For 17 crystals of three elements the calculated elastic constant C44, formation energy and elastic constant C33 are given below. The calculations used PET-OMAD-S and were run in UPET 0.3.1.

```json
[
  {"crystal": "TiNb2Al (P4/mmm)", "C44 (GPa)": 42, "formation energy (eV/atom)": -0.083, "C33 (GPa)": 181},
  {"crystal": "TiMoC (P3m1)", "C44 (GPa)": 44, "formation energy (eV/atom)": -0.555, "C33 (GPa)": 371},
  {"crystal": "In2CdSe4 (I-4)", "C44 (GPa)": 23, "formation energy (eV/atom)": -0.536, "C33 (GPa)": 45},
  {"crystal": "In6BiSb5 (P-4m2)", "C44 (GPa)": 28, "formation energy (eV/atom)": -0.053, "C33 (GPa)": 61},
  {"crystal": "Na2InCl3 (P-3m1)", "C44 (GPa)": 16, "formation energy (eV/atom)": -1.461, "C33 (GPa)": 44},
  {"crystal": "LiLaSi (P6_3/mmc)", "C44 (GPa)": 38, "formation energy (eV/atom)": -0.523, "C33 (GPa)": 60},
  {"crystal": "LaZn3Si2 (P6/mmm)", "C44 (GPa)": 22, "formation energy (eV/atom)": -0.209, "C33 (GPa)": 148},
  {"crystal": "GaInAs2 (R3m)", "C44 (GPa)": 25, "formation energy (eV/atom)": -0.228, "C33 (GPa)": 114},
  {"crystal": "InBP2 (R3m)", "C44 (GPa)": 44, "formation energy (eV/atom)": 0.125, "C33 (GPa)": 230},
  {"crystal": "GaHgSe2 (R-3m)", "C44 (GPa)": 21, "formation energy (eV/atom)": -0.290, "C33 (GPa)": 99},
  {"crystal": "Ta3SiC2 (P6_3/mmc)", "C44 (GPa)": 190, "formation energy (eV/atom)": -0.631, "C33 (GPa)": 329},
  {"crystal": "ZnCu6Ge (P-6m2)", "C44 (GPa)": 45, "formation energy (eV/atom)": -0.066, "C33 (GPa)": 229},
  {"crystal": "NaAlS2 (I-42d)", "C44 (GPa)": 21, "formation energy (eV/atom)": -1.211, "C33 (GPa)": 28},
  {"crystal": "ZrTaGe2 (R-3m)", "C44 (GPa)": 103, "formation energy (eV/atom)": -0.450, "C33 (GPa)": 173},
  {"crystal": "La3C2I (P-3m1)", "C44 (GPa)": 15, "formation energy (eV/atom)": -0.409, "C33 (GPa)": 94},
  {"crystal": "Ta2Al3C4 (P6_3/mmc)", "C44 (GPa)": 169, "formation energy (eV/atom)": -0.323, "C33 (GPa)": 356},
  {"crystal": "ZrVN2 (R-3m)", "C44 (GPa)": 182, "formation energy (eV/atom)": -1.493, "C33 (GPa)": 391}
]
```

There is a tendency for elastic constant C44 and elastic constant C33 to go up together, with some exceptions. LiLaSi and LaZn3Si2 go against this tendency. LiLaSi has the higher elastic constant C44 (38 GPa against 22 GPa), yet its elastic constant C33 is lower (60 GPa against 148 GPa). In2CdSe4 likewise does not follow the pattern when set beside La3C2I. With 23 GPa against 15 GPa, its elastic constant C44 is higher, while its elastic constant C33 is lower: 45 GPa for In2CdSe4 and 94 GPa for La3C2I. Among the 3 crystals that contain tantalum, the mean elastic constant C44 is 154 GPa, compared with 40 GPa for the remaining ones.